Below are density of states near the Fermi level and formation energy of 9 crystals that contain gallium, calculated with PBEsol using SIESTA 5.4.2. The column of mean atomic mass is taken from the formulas alone.

```
crystal           structure  DOS within 0.2 eV of the Fermi level (states/eV per atom)  formation energy (eV/atom)  mean atomic mass (u)
GaC2N                  Pmm2                                                       0.08                      0.5569                    27
Ta3Nb3Ga2              Pmm2                                                       1.39                     -0.1505                   120
Ga2NiAu                P3m1                                                       0.43                     -0.0379                    99
AlGaO3     cubic perovskite                                                       0.43                     -1.6832                    29
AlGaCuSe4               I-4                                                       0.68                     -0.4800                    68
GaGe               wurtzite                                                       0.39                      0.1847                    71
Ga4Ni3Pt               Cmmm                                                       0.46                     -0.4067                    81
BaGa2CdPd            P4/nmm                                                       0.64                     -0.5571                    99
Ti2GaC                 R-3m                                                       0.35                     -0.8306                    44
```

At the top of the range in density of states near the Fermi level stands Ta3Nb3Ga2 with 1.39 states/eV per atom. At the bottom stands GaC2N with 0.08 states/eV per atom. Crystals with a higher mean atomic mass mostly have a higher density of states near the Fermi level as well. Compare Ga2NiAu with AlGaCuSe4. Ga2NiAu has the higher mean atomic mass, 99 u against 68 u, and still its density of states near the Fermi level of 0.43 states/eV per atom is lower than the 0.68 states/eV per atom of AlGaCuSe4.